Using the unnamed code with r2SCAN+rVV10, we computed the density and lattice parameter a of 9 crystals of the NiAs type. The table summarizes the results. No calculation is needed for the mean atomic mass, which the formula fixes.

| crystal | mean atomic mass (u) | density (g/cm³) | a (Å) |
|---|---|---|---|
| InS | 73.44 | 5.517 | 3.812 |
| TiGe | 60.25 | 5.636 | 3.590 |
| CoS | 45.50 | 6.189 | 3.289 |
| TiSe | 63.42 | 6.208 | 3.409 |
| ZrC | 51.62 | 6.608 | 3.363 |
| LaI | 132.91 | 6.731 | 3.947 |
| NbN | 53.46 | 8.376 | 2.965 |
| MoN | 54.98 | 9.219 | 2.840 |
| TaC | 96.48 | 13.763 | 3.124 |

Crystals with a higher density tend to have a smaller lattice parameter a. LaI runs against this trend: its density is higher than that of CoS (6.731 g/cm³ against 6.189 g/cm³), yet its lattice parameter a, at 3.947 Å, is larger than the 3.289 Å of CoS. The largest lattice parameter a in the table belongs to LaI (3.947 Å), the smallest to MoN (2.840 Å).